## Calculated maximum shift of a host atom and outward shift of the neighbours for point defects in crystals that contain silicon

Here we look at 19 point defects in crystals that contain silicon. For each one, the table gives the maximum shift of a host atom and outward shift of the neighbours as calculated with Tersoff using LAMMPS.

```
crystal,crystal structure,defect,max. shift of a host atom (Å),mean outward shift of neighbours (Å)
Si15C,Amm2,"Si vacancy (site 8 of 11), cell of 31 atoms",0.595,0.39
Si15Ge,Cm,"Si vacancy (site 12 of 15), cell of 47 atoms",0.716,-0.24
Si5Ge7,Cm,"Ge vacancy (site 7 of 7), cell of 35 atoms",0.221,0.18
Si13Ge3,R3m,"Si vacancy (site 3 of 5), cell of 31 atoms",0.832,0.19
Si,R-3,"Si vacancy (site 1 of 2), cell of 31 atoms",0.562,0.28
Si13Ge,Cm,"Si vacancy (site 13 of 13), cell of 27 atoms",0.220,0.19
Si5Ge3,Amm2,"Si vacancy (site 3 of 4), +1% biaxial strain in the (100) plane, cell of 31 atoms",0.293,0.19
Si11Ge3,R3m,"Ge vacancy (next to 3 Ge and 1 Si), cell of 41 atoms",2.375,-0.60
SiC,I-4m2,"C vacancy, +1% biaxial strain in the (001) plane, cell of 31 atoms",0.118,0.12
SiGe9,R3m,"Ge vacancy (site 7 of 9), cell of 29 atoms",0.602,-0.17
Si9Ge,Imm2,"Si vacancy (site 5 of 5), cell of 29 atoms",0.237,0.17
SiGe11,Cm,"Si-on-Ge antisite (site 3 of 11), cell of 36 atoms",0.034,-0.03
Si7C,P-43m,"C-on-Si antisite (next to 1 C), cell of 32 atoms",0.345,-0.32
Si5Ge2,Cm,"Si vacancy (site 1 of 10), cell of 27 atoms",1.901,-0.54
SiGe6,R-3m,"Ge vacancy (site 6 of 6), cell of 55 atoms",0.163,0.10
Si7Ge,R3m,"Si vacancy (site 4 of 7), cell of 31 atoms",0.800,0.17
Si4Ge,Imma,"Si vacancy (site 2 of 4), cell of 29 atoms",0.232,0.18
Si3Ge5,P3m1,"Ge-on-Si antisite (site 3 of 3), cell of 32 atoms",0.037,0.03
Si7Ge5,Cm,"Ge vacancy (site 4 of 5), cell of 23 atoms",0.220,0.10
```

A quick scan shows that the maximum shift of a host atom ranges from 0.034 Å for the Si-on-Ge antisite in SiGe11 up to 2.375 Å for the Ge vacancy in Si11Ge3. It is worth checking whether outward shift of the neighbours and maximum shift of a host atom are related. For these crystals, no clear link can be seen.